Computed change in volume per atom, distance to the site's neighbours and density of states near the Fermi level in point defects in crystals that contain lithium

For 21 point defects in crystals that contain lithium, the change in volume per atom, distance to the site's neighbours and density of states near the Fermi level were calculated with r2SCAN, using VASP 6.6.1. The values are collected below.

| crystal | crystal structure | defect | change in volume (%) | mean distance to neighbours (Å) | DOS within 0.4 eV of the Fermi level (states/eV per atom) |
|---|---|---|---|---|---|
| Li6AlCu | P-6m2 | 8.33% Ag | −2.79 | 2.80 | 0.34 |
| Li4Mg3Cd | R-3m | Cu-doped, cell of 32 atoms | −2.78 | 2.76 | 0.35 |
| LiBi | P4/mmm | Ag-doped, cell of 32 atoms | −1.37 | 3.16 | 0.32 |
| LiHg | CsCl type | Au-doped, cell of 32 atoms | −1.29 | 2.74 | 0.30 |
| Li2CdAu | Heusler | Ag-doped, cell of 32 atoms | −0.79 | 2.66 | 0.28 |
| Li2CuSn | F-43m | 12.5% Ni | −0.72 | 2.67 | 0.28 |
| Li5Tl2 | R-3m | Cd-doped, cell of 28 atoms | −0.24 | 3.07 | 0.33 |
| LiAlGe | half-Heusler | As-doped, cell of 48 atoms | −0.20 | 2.62 | 0.09 |
| LiPd2Sn | Heusler | Pt-doped, cell of 32 atoms | 0.01 | 2.72 | 0.38 |
| LiCrRu2 | Heusler | Ir-doped, cell of 32 atoms | 0.14 | 2.52 | 0.68 |
| Li2AuGe | F-43m | Ag-doped, cell of 32 atoms | 0.34 | 2.68 | 0.24 |
| LiBeCuIr | F-43m | Zn-doped, cell of 32 atoms | 0.73 | 2.45 | 0.23 |
| Li2InNi | F-43m | 12.5% Co | 0.86 | 2.69 | 0.44 |
| Li2Si | R-3m | 6.25% Ag | 0.88 | 2.98 | 0.18 |
| LiZn3 | P6_3/mmc | Ga-doped, cell of 24 atoms | 1.25 | 2.74 | 0.21 |
| Li2AgSn | F-43m | Mg-doped, cell of 32 atoms | 1.33 | 2.92 | 0.24 |
| LiSc2Pt | Heusler | Y-doped, cell of 32 atoms | 1.42 | 2.93 | 0.59 |
| Li2CuP | P6_3/mmc | Cd-doped, cell of 32 atoms | 1.65 | 2.74 | 0.08 |
| LiAl | R-3m | 25% Mg, +2% biaxial strain in the (111) plane | 2.12 | 2.82 | 0.29 |
| Ba2LiOsO6 | Fm-3m | 4.17% S | 3.39 | 2.26 | 0.51 |
| LiCo6P4 | P-6m2 | 12.5% Te | 5.53 | 2.42 | 0.59 |

Sorted by distance to the site's neighbours, the crystals show no clear pattern in their changes in volume per atom. Zn-doped LiBeCuIr and LiCo6P4 with 12.5% Te have nearly the same distance to the site's neighbours, 2.45 Å and 2.42 Å, yet their changes in volume per atom clearly differ: 0.73 % and 5.53 %.